Density, volume per atom and formation energy of crystals that contain molybdenum

This table gives 11 crystals that contain molybdenum with their density, volume per atom and formation energy, calculated in CP2K with LDA. Mean atomic mass is not a calculated result. It follows from the formula.

\begin{tabular}{lrrrr}
\hline
crystal & density (g/cm³) & volume per atom (Å³) & mean atomic mass (u) & formation energy (eV/atom) \\
\hline
MoC2 (P6\_222) & 7.85 & 8.457 & 40.0 & 1.245 \\
VMoSi2Ge2 (Aem2) & 7.16 & 13.457 & 58.1 & -0.309 \\
Mo3As2P (P-62c) & 8.64 & 15.018 & 78.1 & -0.419 \\
Ti2AlMo (Heusler) & 6.03 & 15.046 & 54.7 & -0.359 \\
Mo4SeS (P3m1) & 8.85 & 15.473 & 82.5 & 0.061 \\
Mo4Se3S5 (Pm) & 5.99 & 18.032 & 65.1 & -0.946 \\
Mo2TeS3 (P-6m2) & 6.16 & 18.672 & 69.3 & -0.814 \\
Mo4Te3Se3S2 (P3m1) & 7.13 & 20.712 & 89.0 & -0.558 \\
TiMoTe2Se2 (Pm) & 6.79 & 22.694 & 92.8 & -0.579 \\
MoTe2 (P2\_1/m) & 7.84 & 24.803 & 117.0 & -0.204 \\
TiMoSnTe6 (Cm) & 7.18 & 26.428 & 114.2 & -0.305 \\
\hline
\end{tabular}

TiMoSnTe6 has the largest volume per atom at 26.428 Å³. MoC2 has the smallest volume per atom at 8.457 Å³. On the whole, mean atomic mass follows volume per atom: the larger the volume per atom, the higher the mean atomic mass, with exceptions. Compare Mo4Se3S5 and Mo3As2P. Mo4Se3S5 has a larger volume per atom (18.032 Å³ vs 15.018 Å³), but its mean atomic mass is lower: 65.1 u vs 78.1 u. Mean volume per atom: 22.662 Å³ for the 5 crystals that contain tellurium, 14.247 Å³ for the others.